# On the bulk modulus, minimum optical phonon frequency and volume per atom of crystals of space group I4mm

For 14 crystals of space group I4mm, the bulk modulus, minimum optical phonon frequency and volume per atom were calculated with PBE in the unnamed code, and the results are collected in the following table. It should be borne in mind that the mean atomic mass is determined by the chemical formula alone and was not calculated.

```json
[
  {"crystal": "Ca4BiPO", "bulk modulus (GPa)": 48.4, "mean atomic mass (u)": 59.47, "min. optical phonon at Γ (cm⁻¹)": 76.95, "volume per atom (Å³)": 24.8},
  {"crystal": "MoSiGe", "bulk modulus (GPa)": 180.6, "mean atomic mass (u)": 65.55, "min. optical phonon at Γ (cm⁻¹)": 192.21, "volume per atom (Å³)": 14.5},
  {"crystal": "HfPdBi", "bulk modulus (GPa)": 85.1, "mean atomic mass (u)": 164.63, "min. optical phonon at Γ (cm⁻¹)": 48.78, "volume per atom (Å³)": 22.3},
  {"crystal": "AlCuAg", "bulk modulus (GPa)": 110.6, "mean atomic mass (u)": 66.13, "min. optical phonon at Γ (cm⁻¹)": 134.17, "volume per atom (Å³)": 14.8},
  {"crystal": "La4BiSb", "bulk modulus (GPa)": 48.9, "mean atomic mass (u)": 147.73, "min. optical phonon at Γ (cm⁻¹)": 50.69, "volume per atom (Å³)": 33.7},
  {"crystal": "Ca4BiSbO", "bulk modulus (GPa)": 42.6, "mean atomic mass (u)": 72.44, "min. optical phonon at Γ (cm⁻¹)": 65.58, "volume per atom (Å³)": 26.5},
  {"crystal": "LaAl3Hg", "bulk modulus (GPa)": 70.7, "mean atomic mass (u)": 84.09, "min. optical phonon at Γ (cm⁻¹)": 42.74, "volume per atom (Å³)": 22.1},
  {"crystal": "CuAg2Mo2", "bulk modulus (GPa)": 164.1, "mean atomic mass (u)": 94.24, "min. optical phonon at Γ (cm⁻¹)": 76.23, "volume per atom (Å³)": 15.6},
  {"crystal": "LaAl3Pt", "bulk modulus (GPa)": 91.8, "mean atomic mass (u)": 82.99, "min. optical phonon at Γ (cm⁻¹)": 75.44, "volume per atom (Å³)": 20.6},
  {"crystal": "HfPtBi", "bulk modulus (GPa)": 83.9, "mean atomic mass (u)": 194.18, "min. optical phonon at Γ (cm⁻¹)": 36.26, "volume per atom (Å³)": 22.8},
  {"crystal": "WSiGe", "bulk modulus (GPa)": 193.4, "mean atomic mass (u)": 94.85, "min. optical phonon at Γ (cm⁻¹)": 177.29, "volume per atom (Å³)": 14.5},
  {"crystal": "Li3AgBrCl3", "bulk modulus (GPa)": 26.2, "mean atomic mass (u)": 39.37, "min. optical phonon at Γ (cm⁻¹)": 44.37, "volume per atom (Å³)": 20.4},
  {"crystal": "Ca4BiAsO", "bulk modulus (GPa)": 46.6, "mean atomic mass (u)": 65.74, "min. optical phonon at Γ (cm⁻¹)": 71.40, "volume per atom (Å³)": 25.3},
  {"crystal": "LaAl3Pd", "bulk modulus (GPa)": 85.0, "mean atomic mass (u)": 65.26, "min. optical phonon at Γ (cm⁻¹)": 87.34, "volume per atom (Å³)": 20.7}
]
```

The volume per atom and the bulk modulus are broadly related in the opposite sense, a larger volume per atom usually going with a lower bulk modulus. An exception is provided by HfPtBi and Li3AgBrCl3. The volume per atom is larger for HfPtBi, at 22.8 Å³ compared with 20.4 Å³, yet the bulk modulus of HfPtBi is higher, at 83.9 GPa compared with 26.2 GPa. The 3 crystals that contain calcium have a mean bulk modulus of 45.9 GPa, while the mean for the remaining crystals is 103.7 GPa. Among the crystals listed, WSiGe has the highest bulk modulus, at 193.4 GPa, whereas the lowest bulk modulus, 26.2 GPa, belongs to Li3AgBrCl3.